# Maximum atomic spin moment and band gap for crystals of space group R3 that contain oxygen

I calculated the maximum atomic spin moment and band gap of 8 crystals of space group R3 that contain oxygen with PBE+U, using VASP 6.6.1, and put the results in the table below. The structures were relaxed beforehand with PBEsol, not with the method used for these values. I didn't compute the mean atomic mass. It is simply worked out from the formula.

```
crystal,mean atomic mass (u),max. spin moment of an atom (μB),band gap (eV)
AlFe3O6,29,4.214,2.1
InFe3O6,38,4.221,2.1
GaFe3O6,33,4.211,2.0
Ni3SeO6,35,1.805,0.8
La2TiBiO6,63,0.451,0.6
VIn3O6,49,1.859,0.4
TiIn3O6,49,0.483,0.0
Ti2AlGaO6,29,0.936,0.0
```

Crystals with a larger band gap mostly have a larger maximum atomic spin moment as well, though not in every case. One case that doesn't fit is La2TiBiO6 compared with Ti2AlGaO6. The band gap of La2TiBiO6 is 0.6 eV and that of Ti2AlGaO6 is 0.0 eV, but the maximum atomic spin moment of La2TiBiO6 (0.451 μB) is smaller than the 0.936 μB of Ti2AlGaO6.